**Oxygen vacancies and their calculated defect formation energy, maximum shift of a host atom and outward shift of the neighbours**

The table below lists the defect formation energy, maximum shift of a host atom and outward shift of the neighbours of 18 oxygen vacancies, all calculated with SevenNet-l3i5 in SevenNet.

```
crystal,crystal structure,defect,defect formation energy (eV),max. shift of a host atom (Å),mean outward shift of neighbours (Å)
InGaZnO4,Imma,"O vacancy (next to 1 Ga, 2 In and 1 Zn), cell of 27 atoms",4.2,0.277,-0.127
MgZn2O3,Cm,"O vacancy (site 2 of 6), cell of 35 atoms",4.6,0.244,-0.152
Ba3HfTi2O9,Cmm2,"O vacancy (next to 2 Hf), cell of 29 atoms",6.5,0.083,0.069
Li3TaO4,I-43m,"O vacancy (next to 5 Li and 1 Ta), cell of 31 atoms",6.6,0.236,0.112
La5YO9,Cm,"O vacancy (site 4 of 9), cell of 44 atoms",6.0,0.309,0.153
SiO2,C2/c,"O vacancy (site 5 of 5), cell of 23 atoms",5.7,0.391,-0.279
Ba3Zr2O7,I4/mmm,"O vacancy (site 1 of 3), cell of 23 atoms",6.5,0.219,0.036
ZrHfO4,Pc,"O vacancy (site 3 of 4), cell of 23 atoms",6.7,0.066,-0.005
MgZn3O4,I-42m,"O vacancy, cell of 31 atoms",4.5,0.274,-0.172
ZrO2,P4_2/nmc,"O vacancy, cell of 23 atoms",6.0,0.094,-0.049
LaNbO4,I4_1/a,"O vacancy, cell of 23 atoms",6.1,0.191,0.001
HfZn2O4,spinel,"O vacancy, cell of 27 atoms",5.6,0.455,-0.171
Y2TaNbO8,P2,"O vacancy (site 4 of 4), cell of 23 atoms",6.1,0.114,0.090
ZrHf3O8,P-42m,"O vacancy (next to 2 Hf), cell of 23 atoms",6.4,0.133,-0.049
Si3Sn9O16,C222,"O vacancy (site 5 of 6), cell of 27 atoms",3.4,0.376,0.376
TiSi2O6,C222,"O vacancy (next to 1 Si and 1 Ti), cell of 35 atoms",5.7,0.339,-0.278
ScGaO3,Cm,"O vacancy (next to 1 Ga and 3 Sc), cell of 29 atoms",6.1,0.340,-0.030
ScInCu2O4,P-3m1,"O vacancy (site 2 of 2), cell of 31 atoms",4.0,0.519,-0.519
```

At one end of the range stands the O vacancy in ZrHfO4, whose defect formation energy of 6.7 eV is the highest in the table, and at the other end the O vacancy in Si3Sn9O16, with 3.4 eV. In general, a higher defect formation energy goes along with a smaller maximum shift of a host atom in this set. The tendency does not hold for every pair. The O vacancy in Li3TaO4 has the higher defect formation energy (6.6 eV against 6.0 eV for the O vacancy in ZrO2), yet its maximum shift of a host atom of 0.236 Å is larger than that of the O vacancy in ZrO2, at 0.094 Å. The O vacancy in La5YO9 and the O vacancy in Y2TaNbO8 nearly match in defect formation energy, at 6.0 eV and 6.1 eV, but not in maximum shift of a host atom, where they give 0.309 Å and 0.114 Å. Among the 4 crystals that contain zinc, the defect formation energy averages 4.7 eV, whereas the others give a mean of 5.8 eV. All defects considered here are neutral, with energies given for atoms exchanged with the pure elements.